This table presents the elastic constant C12 and density of 10 crystals that contain germanium. The values were computed with SevenNet-l3i5 using SevenNet 0.13.0.

```
crystal	structure	C12 (GPa)	density (g/cm³)
GeO2	P3_221	21.30	4.0
Mg4GeSn	P4/mmm	32.95	3.3
Mg2ZnGeO4	P4mm	38.22	4.2
BeGeAs2	R3m	52.77	4.7
GeSeS	P4/mbm	68.50	4.6
Mg2GeSnO6	R3	118.23	5.2
ZrCo6Si3Ge3	P-6m2	122.30	7.5
ZnRu2Ge	P4/mmm	140.96	10.0
ZrGeN2	R-3m	164.18	5.9
Nb2V2SiGe	P4mm	214.24	7.1
```

As a rule, those crystals whose elastic constant C12 is higher also have a density that is higher. Not every crystal fits. ZrGeN2 has a higher elastic constant C12 than ZrCo6Si3Ge3 (164.18 GPa against 122.30 GPa), but a lower density (5.9 g/cm³ against 7.5 g/cm³). At the upper end of the range of elastic constants C12 stands Nb2V2SiGe with 214.24 GPa, and at the lower end GeO2 with 21.30 GPa.